For each of 8 crystals of space group P4_2/mmc, the table records the maximum zone-centre phonon frequency without LO shift, density and mean nearest-neighbour distance as calculated with SevenNet-0 in SevenNet.

```
crystal,"max. phonon at Γ, no LO shift (cm⁻¹)",density (g/cm³),mean nearest-neighbour distance (Å)
LuPtBi,134.40,12.7,2.9132
HoPtBi,134.83,12.2,2.9398
GdPtBi,135.45,11.6,2.9701
YPtBi,172.23,10.4,2.9510
SbS2F,271.88,3.0,2.4221
KPbAs,272.10,5.0,2.9860
PtS,389.18,9.8,2.3378
ZnO,556.35,5.5,2.0244
```

The maximum zone-centre phonon frequency without LO shift is highest for ZnO and lowest for LuPtBi, the two values being 556.35 cm⁻¹ and 134.40 cm⁻¹. Crystals with a higher maximum zone-centre phonon frequency without LO shift tend to have a lower density, although the relation is not strict. One exception is PtS: its maximum zone-centre phonon frequency without LO shift of 389.18 cm⁻¹ is higher than the 271.88 cm⁻¹ of SbS2F, but its density, 9.8 g/cm³, is higher than that of SbS2F, 3.0 g/cm³. The 4 crystals that contain bismuth have a mean maximum zone-centre phonon frequency without LO shift of 144.23 cm⁻¹, against 372.38 cm⁻¹ for the others.